The table below lists the mean nearest-neighbour distance and density of 17 crystals of two elements, calculated with SevenNet-l3i5+D3(BJ) in SevenNet 0.13.0. The mean atomic mass is not a calculated result. It follows directly from the chemical formula.

| crystal | structure | mean atomic mass (u) | mean nearest-neighbour distance (Å) | density (g/cm³) |
|---|---|---|---|---|
| K2Te | antifluorite | 68.60 | 3.4899 | 2.611 |
| As2Te3 | C2/m | 106.53 | 2.7531 | 6.438 |
| CdS | NiAs type | 72.23 | 2.7250 | 5.931 |
| Sb2Se3 | C2/m | 96.09 | 2.6757 | 6.133 |
| HgSe | P3_221 | 139.78 | 2.5656 | 8.882 |
| Tl2O | R-3m | 141.59 | 2.5563 | 10.174 |
| CdAs | Pbca | 93.67 | 2.5552 | 6.573 |
| AlSe | C2/m | 52.98 | 2.4779 | 3.499 |
| TeSe5 | C2 | 87.08 | 2.4746 | 5.474 |
| HgCl | I4/mmm | 118.02 | 2.4680 | 6.991 |
| GaAs | zinc blende | 72.32 | 2.4607 | 5.235 |
| BeSe | NiAs type | 43.99 | 2.4244 | 5.133 |
| HgF | I4/mmm | 109.79 | 2.1940 | 9.674 |
| SiC | zinc blende | 20.05 | 1.8822 | 3.243 |
| TiO2 | R32 | 26.62 | 1.8236 | 1.911 |
| SiO2 | P3_121 | 20.03 | 1.6232 | 2.636 |
| NaN3 | P4/mmm | 16.25 | 1.5570 | 2.019 |

Tl2O has the highest density in the set, at 10.174 g/cm³, while the lowest density belongs to TiO2, at 1.911 g/cm³. In this set, a higher mean atomic mass generally comes with a higher density, although the relation is not strict. Compare K2Te and BeSe. The mean atomic mass of K2Te (68.60 u) is higher than that of BeSe (43.99 u), but the density of K2Te (2.611 g/cm³) is lower than that of BeSe (5.133 g/cm³). K2Te is less dense than BeSe even though its atoms are heavier. The reason is the volume per atom: 43.626 Å³ for K2Te against 14.231 Å³ for BeSe.